**Computed maximum zone-centre phonon frequency without LO shift, lattice parameter a and minimum optical phonon frequency of crystals of space group Fm-3m that contain oxygen**

We report maximum zone-centre phonon frequency without LO shift, lattice parameter a and minimum optical phonon frequency of 15 crystals of space group Fm-3m that contain oxygen, all computed with SevenNet-0 using SevenNet.

```
crystal	max. phonon at Γ, no LO shift (cm⁻¹)	a (Å)	min. optical phonon at Γ (cm⁻¹)
Mg2HfTiO6	946.0	7.908	-299
HfTiGe2O6	923.5	7.966	-296
TaAlSn2O6	868.6	7.865	-152
Ca2ZrRuO6	846.8	8.082	-231
ZrTiSn2O6	825.6	8.138	-201
BaCaHf2O6	823.0	8.311	-163
Sr2HfPbO6	787.9	8.422	-175
Ti2SnPbO6	785.8	7.922	-209
La2AlRuO6	773.6	7.808	-205
TaPb2BiO6	773.6	8.623	-198
Ca2TiBiO6	764.1	8.236	-227
ZrRuPb2O6	752.6	8.179	-162
Ba2NiMoO6	749.2	8.175	103
Ba2TaAlO6	739.4	8.060	126
Sr2CuTeO6	649.6	8.027	-130
```

Where the minimum optical phonon frequency is higher, the maximum zone-centre phonon frequency without LO shift is usually lower. One departure: TaAlSn2O6 exceeds Ca2TiBiO6 in minimum optical phonon frequency (−152 cm⁻¹ against −227 cm⁻¹), while its maximum zone-centre phonon frequency without LO shift of 868.6 cm⁻¹ is higher than the 764.1 cm⁻¹ of Ca2TiBiO6. In the phonon table, a negative frequency stands for an imaginary one, which shows that the structure is not stable in this form.